For 6 point defects in crystals that contain bismuth the table gives maximum gap near the Fermi level and maximum atomic spin moment, each value calculated at the HSE06@PBE level with GPAW. The crystal structures were relaxed beforehand with r2SCAN+D3(BJ), and these calculations start from those structures.

```
crystal      crystal structure                              defect  max. gap near the Fermi level (eV)  max. spin moment of an atom (μB)
BiSCl                     Pnma        Bi vacancy, cell of 23 atoms                                 1.1                             0.134
Hg3Bi2S2Cl8               C2/m                            16.7% Pb                                 3.2                             0.158
BiBr3                     C2/m          Sn-doped, cell of 32 atoms                                 1.6                             0.213
BiSeI                     Pnma          Te-doped, cell of 24 atoms                                 1.0                             0.291
BiSI                      Pnma          Te-doped, cell of 24 atoms                                 1.1                             0.308
BiSBr                     Pnma  S-on-Br antisite, cell of 24 atoms                                 1.4                             0.376
```

Hg3Bi2S2Cl8 with 16.7% Pb comes out with the largest maximum gap near the Fermi level in the table, 3.2 eV, while Te-doped BiSeI has the smallest, 1.0 eV. Sorting by maximum gap near the Fermi level leaves the maximum atomic spin moments scattered, so for this set there is no clear link between them.